### Comparison of surface energy and mean nearest-neighbour distance across films that contain palladium

For 21 films that contain palladium, we calculated the surface energy and mean nearest-neighbour distance with MEAM in LAMMPS 22 Jul 2025, and the results are collected below.

| crystal | crystal structure | film | surface energy (J/m²) | mean nearest-neighbour distance (Å) |
|---|---|---|---|---|
| TiPd3(111) | Cu3Au type | 4.5 Å | 2.03 | 2.73 |
| Ti2Pd(100) | I4/mmm | 4.6 Å | 2.82 | 2.70 |
| FePd3(100) | Pmmn | 8.9 Å | 1.70 | 2.68 |
| FePd(110) | P4/mmm | 7.6 Å | 2.06 | 2.62 |
| Fe3Pd(111) | Cu3Au type | 6.5 Å | 1.98 | 2.58 |
| NiPd5(10-10) | P-3m1 | 4.8 Å | 1.54 | 2.57 |
| CoPd(001) | Fd-3m | 5.6 Å | 1.99 | 2.55 |
| Co4Pd3(100) | C2/m | 5.2 Å | 2.19 | 2.54 |
| Ni3Pd2(100) | C2/m | 3.7 Å | 1.67 | 2.53 |
| NiPd(10-11) | R-3m | 7.0 Å | 1.52 | 2.52 |
| CuPd(110) | CsCl type | 14.7 Å | 1.48 | 2.52 |
| Ni3Pd(100) | Pmmn | 4.1 Å | 1.48 | 2.50 |
| Co3Pd2(001) | C2/m | 4.1 Å | 2.24 | 2.49 |
| Ni5Pd(100) | C2/m | 15.1 Å | 1.90 | 2.48 |
| AlPd(110) | P2_13 | 10.3 Å | 1.54 | 2.46 |
| Ni4Pd(10-11) | R-3m | 6.6 Å | 1.79 | 2.46 |
| Co2Pd(10-10) | P6_3/mmc | 10.9 Å | 1.99 | 2.46 |
| Ni2Pd(11-20) | CdI2 type | 3.9 Å | 1.70 | 2.45 |
| Cu3Pd(311) | Cu3Au type | 4.4 Å | 1.51 | 2.45 |
| Co3Pd(110) | Pmmm | 4.1 Å | 1.96 | 2.44 |
| Co6Pd(100) | C2/m | 3.9 Å | 2.18 | 2.38 |

The mean nearest-neighbour distance ranges from 2.38 Å for Co6Pd(100) up to 2.73 Å for TiPd3(111). Knowing the surface energy of a crystal in this table tells one little about its mean nearest-neighbour distance.